This table records the maximum atomic spin moment and formation energy calculated for 9 crystals that contain molybdenum. VASP 6.6.1 was used with PBE throughout.

| crystal | structure | max. spin moment of an atom (μB) | formation energy (eV/atom) |
|---|---|---|---|
| Co2MoAs12 | C2/c | 0.0 | -0.130 |
| Ni2Mo3P | Fd-3m | 0.0 | -0.247 |
| V4MoAs3 | I4/mcm | 0.0 | -0.340 |
| Fe7Re2Mo4 | R-3m | 1.6 | -0.029 |
| VMoN2 | P4/mmm | 0.8 | -0.504 |
| TaCrMo4N6 | P3m1 | 1.3 | -0.501 |
| ZrHfMo2O8 | C222 | 1.6 | -2.568 |
| Fe4RuMo10 | Amm2 | 1.6 | 0.032 |
| Zr3Hf6NiMo4 | P6_3/mmc | 0.0 | -0.173 |

Sorting the crystals by maximum atomic spin moment did not bring the formation energies into any clear order. No crystal in the table had a formation energy above that of Fe4RuMo10, which was 0.032 eV/atom, or below that of ZrHfMo2O8, which was -2.568 eV/atom.